# Density and lattice parameter a across crystals of space group P6/mmm that contain platinum

We calculate the density and lattice parameter a of 12 crystals of space group P6/mmm that contain platinum with MACE-MPA-0, running MACE, and collect the results in this table. The formula alone fixes the mean atomic mass, so this column is not a calculated result.

```
crystal   mean atomic mass (u)  density (g/cm³)  a (Å)
CaAl9Pt2                 56.09            4.949  8.265
ZrPt6Si6                110.02           11.731  5.457
LaGa2Pt3                143.93           12.850  5.644
LaPt3B                  146.99           14.180  5.524
CaPt5                   169.25           15.077  5.418
ScPt5                   170.06           15.780  5.239
SrPt5                   177.17           15.321  5.518
YPt5                    177.38           15.987  5.351
BaPt5                   185.46           15.434  5.647
LaPt5                   185.72           16.154  5.468
ErPt5                   190.44           17.276  5.329
YbPt5                   191.41           17.219  5.366
```

CaAl9Pt2 has the largest lattice parameter a in the table, at 8.265 Å, and ScPt5 has the smallest, at 5.239 Å. In most cases, a crystal whose lattice parameter a is larger has a lower density. The tendency does not hold for BaPt5 and ZrPt6Si6. Although BaPt5 has a larger lattice parameter a (5.647 Å, against 5.457 Å for ZrPt6Si6), its density of 15.434 g/cm³ is higher than the 11.731 g/cm³ of ZrPt6Si6. The lattice parameter a climbs at each step of the series CaPt5 5.418 Å, SrPt5 5.518 Å, BaPt5 5.647 Å, in which one element descends its group. With lattice parameters a of 5.457 Å and 5.366 Å, ZrPt6Si6 and YbPt5 are almost alike in this respect. Their densities, 11.731 g/cm³ and 17.219 g/cm³, are not.